The density, mean nearest-neighbour distance and formation energy of 14 crystals that contain silicon follow. They were calculated with UPET, using PET-OMat-S. Unlike the other columns, the mean atomic mass follows from the formula.

```
crystal     structure  mean atomic mass (u)  density (g/cm³)  mean nearest-neighbour distance (Å)  formation energy (eV/atom)
ZrHfMo2Si4       Pmm2                  71.7            7.263                                 2.58                      -0.361
Ti2IrSi2       P4/mbm                  68.8            7.739                                 2.47                      -0.915
Ti3TaSi3Ge         Pm                  60.2            6.518                                 2.51                      -0.633
Fe4Co2SiGe      P-4m2                  55.2            8.071                                 2.44                      -0.268
TiCo2MoSi2     Pmc2_1                  53.0            6.895                                 2.37                      -0.688
SiGe              R3m                  50.4            3.810                                 2.41                       0.021
Fe2CoSi         F-43m                  49.7            7.469                                 2.43                      -0.374
FeNiSi           Cmcm                  47.5            7.154                                 2.37                      -0.292
CoRuSi4          R-3m                  45.4            5.366                                 2.33                      -0.352
Ti2V2Si3Ge       Pmmm                  44.3            5.177                                 2.55                      -0.372
HfSi3Ge2N8         Pm                  37.1            4.994                                 1.79                      -0.768
Ti2SiC         Pmc2_1                  34.0            4.691                                 2.19                      -0.480
Si13Ge            R3m                  31.3            2.518                                 2.37                       0.004
SiP2             Pa-3                  30.0            3.164                                 2.25                      -0.130
```

Fe4Co2SiGe has the highest density in the table, 8.071 g/cm³. Si13Ge has the lowest density, 2.518 g/cm³. In most cases a higher density goes with a higher mean atomic mass. This is a tendency, not a law. Not every pair fits. For Fe2CoSi the density is 7.469 g/cm³ and the mean atomic mass is 49.7 u. For Ti3TaSi3Ge they are 6.518 g/cm³ and 60.2 u. The mean atomic mass of Fe2CoSi is lower, although its density is higher. The atoms of Ti3TaSi3Ge are heavier on average, yet Ti3TaSi3Ge is less dense than Fe2CoSi. The reason is volume. The volume per atom is 15.3 Å³ for Ti3TaSi3Ge and 11.0 Å³ for Fe2CoSi. Density is mean atomic mass over volume per atom, so the larger volume decides it. Crystals that contain iron: 3 entries, mean density 7.565 g/cm³. All others: mean density 5.285 g/cm³. A close density does not imply a close mean atomic mass. For ZrHfMo2Si4 the values are 7.263 g/cm³ and 71.7 u. For FeNiSi they are 7.154 g/cm³ and 47.5 u.